The table lists the calculated band gaps of 7 crystals of space group P2_1/c, obtained with vdW-DF-cx in SIESTA. Before these calculations, the structures were relaxed with PBEsol. Mean atomic masses derive from the formulas, not from the calculations.

| crystal | mean atomic mass (u) | band gap (eV) |
|---|---|---|
| WO2 | 72 | 0.000 |
| HfO2 | 70 | 3.939 |
| ZrS2 | 52 | 0.474 |
| ZrO2 | 41 | 3.513 |
| LiLa2TaO6 | 56 | 3.913 |
| NbNO | 41 | 1.512 |
| CsGaSe3 | 88 | 1.727 |

The table shows no clear relation between mean atomic mass and band gap.